Results for films with (001) faces that contain carbon: surface energy and mean nearest-neighbour distance

You'll find 17 films with (001) faces that contain carbon listed below together with their surface energy and mean nearest-neighbour distance, each calculated with PET-MAD-S 1.6 using UPET.

| crystal | crystal structure | film | surface energy (J/m²) | mean nearest-neighbour distance (Å) |
|---|---|---|---|---|
| SnC(001) | Pnnm | 5.3 Å | 0.634 | 1.8147 |
| Ti4VCN4(001) | Immm | 14.9 Å | 3.017 | 2.0619 |
| Mo2C(001) | Pbcn | 7.8 Å | 3.208 | 2.0714 |
| Ti3CN2(001) | Immm | 18.2 Å | 3.008 | 2.0912 |
| Ta2Nb2Mo2C3(001) | C2/m | 7.0 Å | 2.444 | 2.1177 |
| Ta2VC3(001) | Immm | 4.6 Å | 3.961 | 2.1254 |
| TiC(001) | rock salt | 10.7 Å | 1.990 | 2.1277 |
| TiTa2C3(001) | Immm | 9.3 Å | 3.873 | 2.1357 |
| Nb3CN2(001) | Immm | 9.4 Å | 1.978 | 2.1408 |
| Ti2Ta2Nb2C3(001) | C2/m | 21.7 Å | 2.516 | 2.1423 |
| NbC(001) | rock salt | 8.9 Å | 1.431 | 2.1452 |
| TaNb2C3(001) | Immm | 9.5 Å | 3.277 | 2.1617 |
| HfTa2C3(001) | Immm | 9.6 Å | 3.865 | 2.1838 |
| TaC(001) | rock salt | 4.5 Å | 1.849 | 2.1971 |
| HfC(001) | rock salt | 4.6 Å | 1.887 | 2.2102 |
| ZrHf2C3(001) | Immm | 5.0 Å | 3.920 | 2.2726 |
| ZrC(001) | rock salt | 9.4 Å | 1.826 | 2.3024 |

There is no obvious link between the mean nearest-neighbour distance and the surface energy here. Although Ta2Nb2Mo2C3(001) and TiTa2C3(001) share nearly the same mean nearest-neighbour distance, 2.1177 Å against 2.1357 Å, the surface energy of Ta2Nb2Mo2C3(001) is 2.444 J/m² and that of TiTa2C3(001) is 3.873 J/m², a clear difference.